Below are Poisson's ratio and electron–phonon coupling constant of 16 elemental crystals, all computed with PBEsol using the unnamed plane-wave code.

\begin{tabular}{lrr}
\hline
crystal & Poisson's ratio & electron–phonon coupling λ \\
\hline
Re (hcp) & 0.291 & 0.68 \\
Y (hcp) & 0.240 & 0.66 \\
Sc (hcp) & 0.250 & 0.50 \\
Ti (P6/mmm) & 0.273 & 0.47 \\
Li (bcc) & 0.357 & 0.46 \\
Mo (bcc) & 0.305 & 0.43 \\
Os (hcp) & 0.232 & 0.41 \\
Ir (fcc) & 0.240 & 0.40 \\
Rh (fcc) & 0.253 & 0.37 \\
Pd (fcc) & 0.380 & 0.34 \\
Mg (hcp) & 0.273 & 0.24 \\
Na (bcc) & 0.341 & 0.18 \\
Sr (bcc) & 0.267 & 0.18 \\
Au (fcc) & 0.435 & 0.17 \\
Rb (bcc) & 0.358 & 0.16 \\
Be (hcp) & 0.054 & 0.16 \\
\hline
\end{tabular}

Sorting by the electron–phonon coupling constant gives no clear trend in the Poisson's ratio.